Crystals that contain iron: net spin moment per atom, density of states near the Fermi level and Fermi velocity

What follows is a table of net spin moment per atom, density of states near the Fermi level and Fermi velocity for 13 crystals that contain iron, computed with r2SCAN+rVV10 in VASP. Before these calculations, the structures were relaxed with PBEsol, which is a different method from the one used for the values here. Only the mean atomic mass is not a calculated value here. It is taken from the formula of each crystal.

```
crystal,structure,net moment per atom (μB),DOS within 0.2 eV of the Fermi level (states/eV per atom),mean Fermi velocity (×10⁵ m/s),mean atomic mass (u)
AlFeCo2,Heusler,1.248,0.23,7.04,50
MnFe,CsCl type,1.710,0.99,3.86,55
FeNi,CsCl type,1.868,1.25,3.25,57
Fe3Ge,Cu3Au type,1.897,0.46,4.88,60
Fe2AsBr,P-6m2,1.358,1.15,2.00,67
Fe3Rh,Fm-3m,2.377,0.32,5.72,68
FePd,NiAs type,1.657,0.92,3.62,81
FePd,R-3m,1.643,0.79,4.19,81
Fe2CoPt,Pmmm,2.013,0.80,3.55,91
MnFeTe2,P-3m1,1.258,0.32,4.56,91
MnFePdPt,P4mm,1.974,0.55,5.28,103
Fe2PdPt,I4/mmm,1.748,0.58,4.84,103
FePt,R-3m,1.637,0.71,4.91,125
```

The net spin moment per atom ranges from 1.248 μB for AlFeCo2 up to 2.377 μB for Fe3Rh. Knowing the mean atomic mass of a crystal here tells you little about its net spin moment per atom. Although Fe2AsBr and Fe3Rh hardly differ in mean atomic mass (67 u, 68 u), they differ clearly in net spin moment per atom (1.358 μB, 2.377 μB).